Computed work function and density of states near the Fermi level for films that contain boron

The table lists the work function and density of states near the Fermi level of 11 films that contain boron, calculated with LDA in Quantum ESPRESSO. All calculations used structures relaxed beforehand with PBEsol.

| crystal | crystal structure | film | work function (eV) | DOS within 0.2 eV of the Fermi level (states/eV per atom) |
|---|---|---|---|---|
| AlB2(11-20) | P6/mmm | 10.5 Å | 4.936 | 0.17 |
| Al3W2B10(11-20) | – | 8 Å, W at the surface | 5.529 | 0.24 |
| NiB(001) | Cmcm | 8.9 Å | 5.508 | 0.28 |
| RuB2(100) | – | 7 Å, Ru at the surface | 5.218 | 0.30 |
| Ti2BC(100) | P2_1/m | 13.1 Å | 3.498 | 0.30 |
| Ir2Ru3B10(100) | – | 7 Å, Ir at the surface | 5.519 | 0.31 |
| ScB2(10-11) | P6/mmm | 10.7 Å | 4.011 | 0.35 |
| Co2Ru3B10(100) | – | 7 Å, Co at the surface | 5.301 | 0.41 |
| CrB2(10-11) | P6/mmm | 9.6 Å | 5.377 | 0.48 |
| CoNiB2(100) | Pmn2_1 | 8.9 Å | 5.590 | 0.56 |
| FeB(001) | Cmcm | 7.4 Å | 5.361 | 0.81 |

Within these crystals, the work function gives little guide to the density of states near the Fermi level. For CrB2(10-11) and FeB(001), the work function is almost the same, 5.377 eV and 5.361 eV, whereas the density of states near the Fermi level is clearly different, 0.48 states/eV per atom and 0.81 states/eV per atom. The highest density of states near the Fermi level in the table belongs to FeB(001) (0.81 states/eV per atom), the lowest density of states near the Fermi level to AlB2(11-20) (0.17 states/eV per atom).